# On the band gap, density and formation energy of crystals that contain yttrium

The table lists the band gap, density and formation energy of 11 crystals that contain yttrium, calculated with LDA in CP2K 2026.2.

```json
[
  {"crystal": "YBi (rock salt)", "band gap (eV)": 0.00, "density (g/cm³)": 8.458, "formation energy (eV/atom)": -1.058},
  {"crystal": "YScGa2N4 (P2/m)", "band gap (eV)": 1.34, "density (g/cm³)": 6.310, "formation energy (eV/atom)": -1.233},
  {"crystal": "YSc2InN4 (I-4m2)", "band gap (eV)": 0.60, "density (g/cm³)": 6.013, "formation energy (eV/atom)": -1.688},
  {"crystal": "Y2Sc5N7 (R-3m)", "band gap (eV)": 0.00, "density (g/cm³)": 5.060, "formation energy (eV/atom)": -2.295},
  {"crystal": "Y2Ga5N7 (R-3m)", "band gap (eV)": 0.80, "density (g/cm³)": 6.981, "formation energy (eV/atom)": -0.760},
  {"crystal": "Y2AlGa3In2N8 (Pm)", "band gap (eV)": 1.10, "density (g/cm³)": 5.787, "formation energy (eV/atom)": -0.912},
  {"crystal": "Y2GaInO6 (P-6m2)", "band gap (eV)": 2.33, "density (g/cm³)": 5.911, "formation energy (eV/atom)": -2.939},
  {"crystal": "YIn7N8 (P4/mmm)", "band gap (eV)": 0.00, "density (g/cm³)": 8.266, "formation energy (eV/atom)": -0.289},
  {"crystal": "YGa5N6 (P-3m1)", "band gap (eV)": 0.38, "density (g/cm³)": 7.174, "formation energy (eV/atom)": -0.569},
  {"crystal": "YN (P6_3/mmc)", "band gap (eV)": 0.52, "density (g/cm³)": 5.234, "formation energy (eV/atom)": -2.022},
  {"crystal": "YScN2 (P4/mmm)", "band gap (eV)": 0.00, "density (g/cm³)": 5.370, "formation energy (eV/atom)": -2.196}
]
```

With 8.458 g/cm³, YBi has the highest density of all, while the density of Y2Sc5N7, 5.060 g/cm³, is the lowest in the table. On the whole, a higher density goes with a higher formation energy. The tendency does not hold for Y2GaInO6 and YN. Although Y2GaInO6 has a higher density (5.911 g/cm³, compared with 5.234 g/cm³), its formation energy is lower: -2.939 eV/atom against -2.022 eV/atom. Although the density of YSc2InN4 (6.013 g/cm³) is close to that of Y2GaInO6 (5.911 g/cm³), their formation energies differ clearly, at -1.688 eV/atom and -2.939 eV/atom. Taking the 4 crystals that contain scandium as a group, their mean density is 5.688 g/cm³, against 6.830 g/cm³ for all others.

As a rule, LDA underestimates band gaps relative to measurement. Not all of the crystals considered here are known to be obtainable, since calculations of this kind cannot decide the question, and some exist only on paper.